The table holds 9 crystals that contain niobium. It lists their volume per atom, density and density of states near the Fermi level. CP2K was used to compute these with PBEsol.

| crystal | volume per atom (Å³) | density (g/cm³) | DOS within 0.2 eV of the Fermi level (states/eV per atom) |
|---|---|---|---|
| Ba2HfNbO6 (P4/mmm) | 14.083 | 7.570 | 0.231 |
| SrNbO3 (I4/mcm) | 13.135 | 5.778 | 0.239 |
| CaNb2PbO6 (P4/mmm) | 13.033 | 6.741 | 0.338 |
| NbC (rock salt) | 11.018 | 7.906 | 0.356 |
| TiNb4N5 (C2/m) | 10.404 | 7.813 | 0.412 |
| BaNbAl2O6 (I-42m) | 10.791 | 5.850 | 0.583 |
| ScNbPb4 (I422) | 25.706 | 10.407 | 0.752 |
| NbPt3 (Cu3Au type) | 15.457 | 18.213 | 1.329 |
| NbCoSb (half-Heusler) | 17.561 | 8.624 | 1.549 |

The highest density of states near the Fermi level belongs to NbCoSb, with 1.549 states/eV per atom. The lowest belongs to Ba2HfNbO6, with 0.231 states/eV per atom. The density mostly grows with the density of states near the Fermi level. A few crystals may break this pattern. An exception: BaNbAl2O6 has a density of states near the Fermi level of 0.583 states/eV per atom, above the 0.231 states/eV per atom of Ba2HfNbO6. Its density, 5.850 g/cm³, is lower than the 7.570 g/cm³ of Ba2HfNbO6. Split the table by whether the crystals contain oxygen. The 4 that do have a mean density of states near the Fermi level of 0.348 states/eV per atom. The rest have 0.880 states/eV per atom.